Below are net spin moment per atom and surface energy of 14 films that contain vanadium. All values were calculated in the unnamed code with PBEsol.

```
crystal         crystal structure    film  net moment per atom (μB)  surface energy (J/m²)
Zr2Ti2VN5(010)               Imm2   6.5 Å                       0.0                   1.43
VAlCo2(110)               Heusler   8.0 Å                       0.0                   2.40
NbVC2(11-20)                P-6m2   5.9 Å                       0.1                   2.66
V2CuO6(100)                   P-1  10.4 Å                       0.1                   0.42
TiVO4(010)                     Pc   4.6 Å                       0.2                   0.81
HfVO4(010)                   Cmmm   6.6 Å                       0.2                   0.53
MgVO3(010)                   Cmcm  15.2 Å                       0.2                   0.81
Mg4VO5(001)                  I4/m   8.5 Å                       0.3                   1.06
TaVO4(010)                   Cmmm  10.0 Å                       0.3                   0.62
VO2(100)                   rutile   6.8 Å                       0.3                   0.77
NbVO4(100)                   Imm2   3.9 Å                       0.3                   0.46
CsVBr3(11-20)            P6_3/mmc   7.5 Å                       0.6                   0.14
V2Mn2O7(110)                 C2/m   5.0 Å                       0.9                   0.60
VCr2As2I2(001)               C2/m   6.1 Å                       1.3                   0.10
```

Where the net spin moment per atom is larger, the surface energy is mostly lower. The trend does not hold for Mg4VO5(001) and V2CuO6(100). Mg4VO5(001) has the larger net spin moment per atom, 0.3 μB against 0.1 μB, but its surface energy is higher, 1.06 J/m² against 0.42 J/m². Likewise, VO2(100) has a larger net spin moment per atom than HfVO4(010) (0.3 μB against 0.2 μB), and its surface energy (0.77 J/m²) is nonetheless higher than that of HfVO4(010) (0.53 J/m²). Averaged over the 9 crystals that contain oxygen, the surface energy is 0.68 J/m². Over the others it is 1.35 J/m².